### Data for point defects in crystals that contain aluminium: outward shift of the neighbours and density of states near the Fermi level

Listed below are 19 point defects in crystals that contain aluminium with their outward shift of the neighbours and density of states near the Fermi level. All values were computed with r2SCAN using the unnamed code.

```
crystal,crystal structure,defect,mean outward shift of neighbours (Å),DOS within 0.4 eV of the Fermi level (states/eV per atom)
Al3In3Sb2AsP3,Pmm2,"In-on-Al antisite (next to 3 P and 1 Sb), cell of 48 atoms",0.15,0.02
AlGaPN,Pmm2,"N vacancy, cell of 31 atoms",0.10,0.10
AlCu,C2/m,"Al-on-Cu antisite (site 1 of 3), cell of 30 atoms",0.05,0.21
Al13Os4,C2/m,"Os-on-Al antisite (site 5 of 7), cell of 34 atoms",-0.04,0.22
AlGaBi2,P3m1,"Al vacancy, cell of 35 atoms",-0.32,0.23
AlAs,rock salt,"As vacancy, cell of 53 atoms",0.24,0.26
ZrAl3,I4/mmm,"Zr vacancy, cell of 39 atoms",-0.06,0.27
ZrAl2Ga,I4/mmm,"Ga-on-Al antisite, cell of 36 atoms",0.01,0.30
Al3Ru2,I4/mmm,"Al vacancy (next to 6 Al and 8 Ru), cell of 44 atoms",-0.01,0.35
Al5Co4Pt,P4/mmm,"Co vacancy (site 2 of 2), cell of 39 atoms",-0.04,0.38
Al2Mo,P4/mmm,"Mo vacancy, cell of 35 atoms",-0.03,0.44
CaAl2Ni3,P6/mmm,"Ca vacancy, cell of 35 atoms",0.04,0.46
TiAl2Ag,P4/mmm,"Ag vacancy, cell of 31 atoms",-0.05,0.47
TiAl2NiCu4,Pmmm,"Ni-on-Ti antisite, cell of 32 atoms",-0.03,0.51
TaAlCu2,P4/mmm,"Al vacancy, cell of 31 atoms",-0.07,0.52
LiAlNi4Se8,F-43m,"Ni vacancy, cell of 27 atoms",0.01,0.62
Zr2Al3Au,R-3m,"Al-on-Au antisite, cell of 48 atoms",0.03,0.63
Y3Ti3Al2C2,P4mm,"Al vacancy (8-fold site), cell of 29 atoms",0.02,0.77
AlNi7,Fm-3m,"Ni vacancy (next to 12 Ni), cell of 31 atoms",-0.02,0.93
```

The outward shift of the neighbours ranges from -0.32 Å for the Al vacancy in AlGaBi2 to 0.24 Å for the As vacancy in AlAs. The density of states near the Fermi level does not follow the outward shift of the neighbours in any consistent way here.